**Point defects in crystals that contain hafnium and their density of states near the Fermi level and maximum atomic spin moment**

Below are 9 point defects in crystals that contain hafnium. For each, the density of states near the Fermi level and maximum atomic spin moment are given. The values come from r2SCAN calculations in the unnamed code. The geometries come from an earlier relaxation with PBE.

```
crystal     crystal structure                               defect  DOS within 0.4 eV of the Fermi level (states/eV per atom)  max. spin moment of an atom (μB)
HfFe2             cubic Laves  Hf-on-Fe antisite, cell of 24 atoms                                                       0.52                             2.405
HfCoNiSi2               I-4m2  Si-on-Ni antisite, cell of 25 atoms                                                       0.41                             0.874
HfTaCr4N6                P3m1  Hf-on-Ta antisite, cell of 48 atoms                                                       0.36                             2.080
Zr2HfTiSi4                 Pm           Mn-doped, cell of 32 atoms                                                       0.34                             3.469
HfNbAl6                  C2/m           Fe-doped, cell of 24 atoms                                                       0.32                             2.872
Hf2TiVN4                 P2/m           Sn-doped, cell of 32 atoms                                                       0.31                             1.792
ZrHfCrN3                 P3m1  Cr-on-Zr antisite, cell of 36 atoms                                                       0.30                             2.657
Sr2HfRuO6                C2/m           La-doped, cell of 40 atoms                                                       0.25                             1.049
Hf5N5O2                  C2/m            V-doped, cell of 36 atoms                                                       0.12                             1.658
```

No consistent relation between the density of states near the Fermi level and the maximum atomic spin moment appears in this set.